For 6 crystals with the fcc structure I have put together the density, density of states near the Fermi level, mean nearest-neighbour distance and Fermi velocity below. None of these numbers are measured. They come from BLYP calculations run in SIESTA.

| crystal | density (g/cm³) | DOS within 0.2 eV of the Fermi level (states/eV per atom) | mean nearest-neighbour distance (Å) | mean Fermi velocity (×10⁵ m/s) |
|---|---|---|---|---|
| Ta | 15.6 | 1.3 | 3.007 | 5.6 |
| Ru | 11.5 | 1.2 | 2.740 | 6.3 |
| Rh | 11.5 | 1.5 | 2.763 | 5.4 |
| Cu | 8.5 | 0.3 | 2.598 | 11.5 |
| Ti | 4.5 | 1.8 | 2.930 | 3.4 |
| Ca | 1.6 | 1.2 | 3.887 | 3.7 |

On the whole, the Fermi velocity goes down as the mean nearest-neighbour distance goes up: where the mean nearest-neighbour distance is larger, the Fermi velocity is mostly lower. Compare Ta with Rh: the mean nearest-neighbour distance is 3.007 Å for Ta and 2.763 Å for Rh, so Ta has the larger mean nearest-neighbour distance. Even so, its Fermi velocity of 5.6 ×10⁵ m/s is higher than the 5.4 ×10⁵ m/s of Rh. Of the crystals in the table, Ca has the largest mean nearest-neighbour distance (3.887 Å) and Cu the smallest mean nearest-neighbour distance (2.598 Å).

As a rule, BLYP gives slightly too large volumes, and the densities are correspondingly a bit too low.